Results for crystals that contain aluminium: volume per atom, minimum optical phonon frequency, density of states near the Fermi level and c-axis phonon-limited resistivity at 300 K

The table lists volume per atom, minimum optical phonon frequency, density of states near the Fermi level and c-axis phonon-limited resistivity at 300 K for 14 crystals that contain aluminium. We compute all values with r2SCAN in the unnamed plane-wave code.

| crystal | structure | volume per atom (Å³) | min. optical phonon at Γ (cm⁻¹) | DOS within 0.2 eV of the Fermi level (states/eV per atom) | c-axis phonon-limited resistivity at 300 K (μΩ cm) |
|---|---|---|---|---|---|
| YAl2Si2 | P-3m1 | 20.023 | 153.8 | 0.306 | 114 |
| Ti2AlB | P6_3/mmc | 15.025 | 87.6 | 0.585 | 96 |
| TiAl2Ag | P-6m2 | 16.288 | 93.2 | 0.434 | 62 |
| Sc2Al | P6_3/mmc | 21.257 | 94.3 | 1.151 | 42 |
| Ta2Al3Co | R-3m | 14.525 | 113.4 | 0.752 | 33 |
| TiAlAg2 | P4mm | 16.546 | 87.8 | 0.552 | 19 |
| TiAlCu2 | P4mm | 13.574 | 180.2 | 0.578 | 19 |
| TiTaAl6 | P4/mmm | 15.647 | 145.4 | 0.255 | 19 |
| Al3Pt2 | P-3m1 | 15.940 | 112.3 | 0.164 | 9 |
| Al2NiRu | P4/mmm | 12.583 | 169.5 | 0.330 | 9 |
| AlCu | WC type | 13.271 | 182.5 | 0.212 | 6 |
| Al3Ni2 | P-3m1 | 13.515 | 208.3 | 0.236 | 6 |
| Al2NiCu | P4/mmm | 12.272 | 156.6 | 0.212 | 6 |
| AlRu | WC type | 13.822 | 235.4 | 0.457 | 2 |

The table shows the minimum optical phonon frequency mostly running against the c-axis phonon-limited resistivity at 300 K: higher c-axis phonon-limited resistivity at 300 K, lower minimum optical phonon frequency. Compare YAl2Si2 with TiAlAg2: the c-axis phonon-limited resistivity at 300 K of YAl2Si2 is higher (114 μΩ cm against 19 μΩ cm), and still its minimum optical phonon frequency is higher, at 153.8 cm⁻¹ against 87.8 cm⁻¹. Mean c-axis phonon-limited resistivity at 300 K: 7 μΩ cm for the 3 crystals that contain nickel, 38 μΩ cm for all others.